### Comparing elastic constant C11, c-axis product of resistivity and mean free path, maximum zone-centre phonon frequency without LO shift and density of states near the Fermi level across crystals of space group P-6m2

Here we have calculated the elastic constant C11, c-axis product of resistivity and mean free path, maximum zone-centre phonon frequency without LO shift and density of states near the Fermi level for 6 crystals of space group P-6m2, using PBEsol as the method and VASP as the program, and collected the results in a table.

```
crystal  C11 (GPa)  c-axis product of resistivity and mean free path (×10⁻¹⁶ Ω m²)  max. phonon at Γ, no LO shift (cm⁻¹)  DOS within 0.2 eV of the Fermi level (states/eV per atom)
RhRu3       601.18                                                           7.165                                272.64                                                       0.84
NiPtRu2     473.03                                                           7.572                                267.60                                                       1.25
CoCu2Ag     244.03                                                           9.391                                264.66                                                       0.70
CuRu3       518.17                                                           9.496                                286.94                                                       0.71
TaW2CN2     719.20                                                          12.542                                702.17                                                       0.30
Ta2MoN3     643.30                                                          16.064                                600.57                                                       0.38
```

Reading down the column, we find that the maximum zone-centre phonon frequency without LO shift is highest for TaW2CN2, at 702.17 cm⁻¹, and lowest for CoCu2Ag, at 264.66 cm⁻¹. As a rule of thumb for this table, a higher maximum zone-centre phonon frequency without LO shift mostly comes with a higher elastic constant C11, even if not every pair of crystals follows it. The comparison of CuRu3 with RhRu3 goes against the trend. Although CuRu3 has the higher maximum zone-centre phonon frequency without LO shift of the two, 286.94 cm⁻¹ rather than 272.64 cm⁻¹, its elastic constant C11 is lower: 518.17 GPa against 601.18 GPa. It can also help to split the table into groups. The 3 crystals that contain ruthenium have a mean maximum zone-centre phonon frequency without LO shift of 275.73 cm⁻¹, while the rest have a mean of 522.47 cm⁻¹.